Results for crystals of space group Cm: bulk modulus, mean nearest-neighbour distance, Young's modulus and formation energy

For 12 crystals of space group Cm we calculated the bulk modulus, mean nearest-neighbour distance, Young's modulus and formation energy with PET-OMat-S in UPET, and the results are in the table below.

```
crystal       bulk modulus (GPa)  mean nearest-neighbour distance (Å)  Young's modulus (GPa)  formation energy (eV/atom)
AlWN2                        281                                2.050                    381                       −0.57
Nb3AlC2N2                    245                                2.157                    283                       −0.46
NiPt3W                       255                                2.677                    258                       −0.28
Pt3Ir5Si8                    197                                2.417                    218                       −0.73
FeCoNiPt                     155                                2.544                    210                       −0.08
Sc2Al2GaInN6                 151                                1.975                    177                       −1.06
TaCo3Cu2                     170                                2.469                    168                        0.09
TaAl2Co3                     166                                2.471                    166                       −0.24
Li2Pd7Pt7                    171                                2.753                    157                       −0.23
TiNbSiGe                     128                                2.611                    146                       −0.40
SrCa3LiGaAs4                  40                                2.709                     62                       −1.00
In5Sb2As2P                    44                                2.683                     59                       −0.17
```

There is a rough trend that the Young's modulus is lower where the mean nearest-neighbour distance is larger. NiPt3W and TaCo3Cu2 do not follow this. The mean nearest-neighbour distance of NiPt3W is larger (2.677 Å versus 2.469 Å), but its Young's modulus of 258 GPa is higher than the 168 GPa of TaCo3Cu2. In terms of mean nearest-neighbour distance, Sc2Al2GaInN6 sits at the low end with 1.975 Å and Li2Pd7Pt7 at the high end with 2.753 Å.